The 14 nitrogen interstitials in crystals that contain nitrogen in the table are listed with their gap between filled and empty levels, maximum atomic spin moment, defect formation energy and maximum shift of a host atom. These were obtained from calculations with PBEsol in the unnamed code.

```
crystal     crystal structure                                                                     defect  gap between filled and empty levels (eV)  max. spin moment of an atom (μB)  defect formation energy (eV)  max. shift of a host atom (Å)
Li2PNO2                Cmc2_1                                           N interstitial, cell of 49 atoms                                      0.92                             0.193                         4.108                           0.78
BC2N                   P222_1  N interstitial, −0.8% biaxial strain in the (010) plane, cell of 65 atoms                                      0.84                             0.238                         7.601                           0.60
Ge3N4                  P6_3/m                                           N interstitial, cell of 43 atoms                                      0.70                             0.379                         4.449                           0.48
Si3N4                   I-43d                                           N interstitial, cell of 57 atoms                                      0.65                             0.216                         4.498                           0.92
Si2Ge3SnN8                 Pm                                           N interstitial, cell of 29 atoms                                      0.60                             0.233                         3.968                           0.50
Mg3ZnSi4N8                 P1                                           N interstitial, cell of 33 atoms                                      0.53                             0.180                         4.315                           0.73
Si5GeN8                  R-3m                                           N interstitial, cell of 29 atoms                                      0.41                             0.285                         5.318                           0.50
ScAl2GaN4                  Pm                                           N interstitial, cell of 33 atoms                                      0.38                             0.189                         2.888                           0.73
ScInN2                     Cm                                           N interstitial, cell of 37 atoms                                      0.29                             0.166                         2.503                           0.47
ScAlN2                   P3m1                                           N interstitial, cell of 37 atoms                                      0.28                             0.187                         2.454                           0.73
Sc3AlIn2N6               P31m                                           N interstitial, cell of 37 atoms                                      0.27                             0.195                         3.056                           0.23
Sc2GaIn2N5                 Cm                                           N interstitial, cell of 31 atoms                                      0.22                             0.157                         2.680                           0.59
Ga3InN4                P6_3mc                                           N interstitial, cell of 49 atoms                                      0.15                             0.217                         3.576                           0.74
B6PN5                    P31m                                           N interstitial, cell of 37 atoms                                      0.08                             0.203                         5.780                           0.59
```

No clear connection between the maximum shift of a host atom and the gap between filled and empty levels can be seen here. Defect energies are for neutral defects, with atoms exchanged with the pure elements.